Ionisation energy, electron affinity and band gap across films with (110) faces

Below are the ionisation energy, electron affinity and band gap of 12 films with (110) faces, each calculated with LDA using CP2K.

| crystal | crystal structure | film | ionisation energy (eV) | electron affinity (eV) | band gap (eV) |
|---|---|---|---|---|---|
| TiO2(110) | rutile | 13.0 Å | 7.71 | 5.713 | 2.0 |
| ZnO(110) | zinc blende | 8.0 Å | 6.26 | 5.011 | 1.2 |
| Cd2SeS(110) | P4/mmm | 5.5 Å | 5.41 | 4.909 | 0.5 |
| SiC(110) | zinc blende | 4.6 Å, H-capped | 5.24 | 2.616 | 2.6 |
| Ga2Cu2Te3Se(110) | – | 8 Å, Se at the surface | 5.02 | 4.053 | 1.0 |
| Mn2As2O7(110) | C2/m | 15.7 Å | 4.96 | 4.499 | 0.5 |
| GaSb(110) | zinc blende | 13.0 Å | 4.60 | 4.189 | 0.4 |
| GeSn(110) | zinc blende | 6.5 Å, H-capped | 4.45 | 3.339 | 1.1 |
| Sn(110) | diamond | 11.5 Å, H-capped | 4.44 | 3.852 | 0.6 |
| Mg2ZnGeO4(110) | – | 8 Å, Ge at the surface | 4.26 | 2.272 | 2.0 |
| LaSO(110) | Cmce | 5.4 Å | 3.98 | 2.065 | 1.9 |
| CsKO(110) | half-Heusler | 11.7 Å | 2.41 | 1.363 | 1.0 |

As a rule, the electron affinity is larger where the ionisation energy is higher, with some exceptions. Compare SiC(110) with GaSb(110): SiC(110) has the higher ionisation energy (5.24 eV versus 4.60 eV), but an electron affinity (2.616 eV) that is smaller than that of GaSb(110) (4.189 eV). Of all entries, TiO2(110) shows the largest electron affinity, 5.713 eV. At the other end is CsKO(110), with 1.363 eV.